Elastic constant C12, elastic constant C44, elastic constant C33 and minimum optical phonon frequency of crystals of space group P4/mmm

The table below holds the elastic constant C12, elastic constant C44, elastic constant C33 and minimum optical phonon frequency for 9 crystals of space group P4/mmm. All values are computed with PET-OMat-S in UPET.

| crystal | C12 (GPa) | C44 (GPa) | C33 (GPa) | min. optical phonon at Γ (cm⁻¹) |
|---|---|---|---|---|
| CoCu3 | 19.3 | 97.0 | 216 | −68 |
| Li2AgN | 7.6 | 15.3 | 194 | 109 |
| IrRuSi4 | 120.7 | 53.5 | 225 | 111 |
| Li5MgP | 12.9 | 8.4 | 24 | 70 |
| Mg2ZnPd | 62.2 | 53.4 | 75 | 98 |
| FeCoNi6 | 136.8 | 130.2 | 250 | 151 |
| MnFe2Co3 | 27.6 | 112.8 | 188 | 104 |
| Ti2AlRu | 142.2 | 73.1 | 165 | 176 |
| Zn2FeW | 55.4 | 84.0 | 186 | 88 |

Most crystals with a higher minimum optical phonon frequency also come out with a higher elastic constant C12. Compare Li2AgN with Zn2FeW. With 109 cm⁻¹ against 88 cm⁻¹, Li2AgN has a higher minimum optical phonon frequency, yet its elastic constant C12 of 7.6 GPa is lower than the 55.4 GPa of Zn2FeW. Of all the crystals here, Ti2AlRu has the highest minimum optical phonon frequency (176 cm⁻¹) and CoCu3 the lowest minimum optical phonon frequency (−68 cm⁻¹). Li2AgN and IrRuSi4 have nearly the same minimum optical phonon frequency (109 cm⁻¹ and 111 cm⁻¹), but clearly different elastic constant C12: 7.6 GPa against 120.7 GPa. I list imaginary phonon frequencies as negative numbers. Where one appears, the structure is not stable in the form given.